Crystals that contain ruthenium: volume per atom, net spin moment per atom and formation energy

Each row is one of 17 crystals that contain ruthenium. The volume per atom, net spin moment per atom and formation energy come from calculations with PBE+U. The program was VASP.

| crystal | structure | volume per atom (Å³) | net moment per atom (μB) | formation energy (eV/atom) |
|---|---|---|---|---|
| Li4CoRuO6 | C2 | 8.72 | 0.00 | -1.912 |
| Li4MnRuO6 | C2 | 9.15 | 0.08 | -2.045 |
| VFeRuO6 | P4_2nm | 10.62 | 0.35 | -1.837 |
| LiMnRuO4 | Imma | 11.17 | 0.29 | -1.852 |
| Ca2VRuO6 | P2_1/c | 11.41 | 0.30 | -2.596 |
| Gd2Ru2O7 | I4_1/amd | 12.44 | 0.00 | -2.583 |
| Sr3MnRu2O9 | P6_3mc | 13.00 | 0.00 | -2.324 |
| Sr3MnRuO7 | I4mm | 13.19 | 0.47 | -2.514 |
| Ba3Mn2RuO9 | Cm | 14.13 | 0.13 | -2.429 |
| Eu2Mn9Ru3As7 | P-6 | 15.00 | 0.17 | -0.266 |
| GdRu2GeB | Cmcm | 16.42 | 1.47 | -0.467 |
| Gd2Ru3Ge5 | Ibam | 18.08 | 0.00 | -0.606 |
| Ba2GdRu4Ge16 | I4/mmm | 21.04 | 0.31 | -0.241 |
| Gd2In14Tl2Ru7 | Cmmm | 22.16 | 0.57 | 0.017 |
| Eu3Ru2Ge3 | Cmcm | 22.82 | 2.68 | -0.445 |
| GdRu4Sb12 | Im-3 | 24.26 | 0.41 | -0.281 |
| GdRuSn4 | I4/mcm | 24.64 | 0.00 | -0.320 |

Of all the crystals here, Gd2In14Tl2Ru7 has the highest formation energy: 0.017 eV/atom. At the other end sits Ca2VRuO6, with -2.596 eV/atom. Here formation energy and volume per atom mostly rise together. A higher formation energy usually comes with a larger volume per atom. Li4CoRuO6 is an exception. Its formation energy is higher than that of Gd2Ru2O7 (-1.912 eV/atom against -2.583 eV/atom). Yet its volume per atom is smaller: 8.72 Å³ against 12.44 Å³. Another counter-example is VFeRuO6 compared with Sr3MnRuO7. The higher formation energy belongs to VFeRuO6, with -1.837 eV/atom against -2.514 eV/atom. Even so, VFeRuO6 has a volume per atom of 10.62 Å³, which is smaller than the 13.19 Å³ of Sr3MnRuO7. For the 9 crystals that contain oxygen, the formation energy averages -2.232 eV/atom. For all the others it averages -0.326 eV/atom.